Computed values for point defects in crystals that contain phosphorus: distance to the site's neighbours, maximum gap near the Fermi level and change in volume per atom

For 7 point defects in crystals that contain phosphorus, the distance to the site's neighbours, maximum gap near the Fermi level and change in volume per atom were calculated with r2SCAN, using the unnamed plane-wave code, and are collected in the table below.

| crystal | crystal structure | defect | mean distance to neighbours (Å) | max. gap near the Fermi level (eV) | change in volume (%) |
|---|---|---|---|---|---|
| ZnSnP2 | I-42d | Ti-doped, cell of 40 atoms | 2.4025 | 1.04 | -0.75 |
| SrCd2AsP | P4mm | 8.33% Ag | 2.8786 | 1.12 | -0.75 |
| YP5 | P2_1/m | Ca-doped, cell of 36 atoms | 3.0414 | 0.25 | 0.37 |
| AlGa2P3 | Imm2 | Se-doped, cell of 30 atoms | 2.5379 | 1.90 | 0.70 |
| Al5SbAs3P | R3m | Sn-doped, cell of 40 atoms | 2.5877 | 0.70 | 1.28 |
| SnP2O7 | P-1 | F-doped, cell of 40 atoms | 1.5405 | 2.78 | 2.06 |
| GaP | zinc blende | 25% Na | 2.7634 | 1.03 | 4.12 |

- The distance to the site's neighbours ranges from 1.5405 Å for F-doped SnP2O7 to 3.0414 Å for Ca-doped YP5.
- On the whole, the distance to the site's neighbours and the maximum gap near the Fermi level move in opposite directions: where the distance to the site's neighbours is larger, the maximum gap near the Fermi level is mostly smaller.
- The trend does not hold for SrCd2AsP with 8.33% Ag and Sn-doped Al5SbAs3P. Although SrCd2AsP with 8.33% Ag has the larger distance to the site's neighbours, 2.8786 Å compared with 2.5877 Å, its maximum gap near the Fermi level of 1.12 eV is larger than that of Sn-doped Al5SbAs3P, 0.70 eV.